**Calculated change in volume per atom and distance to the site's neighbours of point defects in crystals that contain phosphorus**

Calculated with r2SCAN in GPAW, the change in volume per atom and distance to the site's neighbours of 10 point defects in crystals that contain phosphorus are set out below.

```
crystal    crystal structure                                        defect  change in volume (%)  mean distance to neighbours (Å)
BaPCl                     Cc  25% S, −3% biaxial strain in the (001) plane                 0.484                             2.09
B5As2P3                 Imm2                                       16.7% S                 0.053                             2.03
Ti2PBr                 P-6m2                                         25% S                -3.083                             2.61
In3SbAsP                  Cm                                         25% S                -1.083                             2.68
TaNb3AsP3                 C2                                      16.7% Se                 1.293                             2.64
AlP                 wurtzite                    Se-doped, cell of 36 atoms                 0.548                             2.52
Ga5AsP4                 Imm2                                        20% Si                -2.162                             2.28
InP              zinc blende                    Ir-doped, cell of 32 atoms                -1.815                             2.28
In3AsPN                 P3m1                                      16.7% Sn                 1.729                             2.60
In6As3P2N               P3m1                                      16.7% Ge                -0.053                             2.66
```

The distance to the site's neighbours ranges from 2.03 Å for B5As2P3 with 16.7% S to 2.68 Å for In3SbAsP with 25% S. In this table the distance to the site's neighbours and the change in volume per atom show no clear relation. The distance to the site's neighbours of Ti2PBr with 25% S, 2.61 Å, is close to that of In3AsPN with 16.7% Sn, 2.60 Å. Their changes in volume per atom, however, are -3.083 % and 1.729 %.